This entry covers 8 crystals that contain mercury. Their density and volume per atom were calculated with r2SCAN+rVV10, using VASP. The mean atomic mass is not a calculated result. It follows from the formula.

| crystal | structure | mean atomic mass (u) | density (g/cm³) | volume per atom (Å³) |
|---|---|---|---|---|
| Hg3Te2Se | P3m1 | 155.99 | 7.8 | 33.027 |
| HgSe | zinc blende | 139.78 | 7.9 | 29.241 |
| MgHgW2O8 | P2 | 60.05 | 8.3 | 11.986 |
| Hg4SnTeS4 | R3m | 117.69 | 8.6 | 22.720 |
| HgCdSe2 | R3m | 117.74 | 6.8 | 28.904 |
| CdHg4Te5 | I-4m2 | 155.28 | 7.4 | 34.962 |
| HgTe | P3_121 | 164.09 | 8.7 | 31.154 |
| HgO | Pnma | 108.29 | 11.2 | 16.096 |

Crystals with a larger volume per atom mostly have a higher mean atomic mass as well. The tendency has exceptions. CdHg4Te5 and HgTe do not fit the tendency. The volume per atom is 34.962 Å³ for CdHg4Te5 and 31.154 Å³ for HgTe. The mean atomic mass is 155.28 u for CdHg4Te5 and 164.09 u for HgTe, so the mean atomic mass of CdHg4Te5 is lower. The mean volume per atom is 30.466 Å³ for the 4 crystals that contain tellurium. It is 21.557 Å³ for the remaining ones.